## The Young's modulus and longitudinal speed of sound of crystals of space group Cmmm

This table gives calculated values of the Young's modulus and longitudinal speed of sound for 7 crystals of space group Cmmm. The calculations were carried out with PBEsol in VASP.

| crystal | Young's modulus (GPa) | longitudinal speed of sound (km/s) |
|---|---|---|
| GeSnO4 | 271.2 | 7.3 |
| HfGeO4 | 297.1 | 6.9 |
| MgAl3 | 89.0 | 6.8 |
| ScHfNi4Si4 | 196.8 | 6.2 |
| CdCoF4 | 74.1 | 5.2 |
| Ge4TeSe3 | 113.0 | 4.6 |
| SnPb3S4 | 82.5 | 3.8 |

In general, the longitudinal speed of sound is higher where the Young's modulus is higher, with some exceptions. The comparison of HfGeO4 with GeSnO4 runs against this pattern. Although HfGeO4 has a higher Young's modulus (297.1 GPa versus 271.2 GPa), its longitudinal speed of sound of 6.9 km/s is lower than that of GeSnO4 (7.3 km/s). Of all the entries, SnPb3S4 shows the lowest longitudinal speed of sound and GeSnO4 the highest, with values of 3.8 km/s and 7.3 km/s respectively.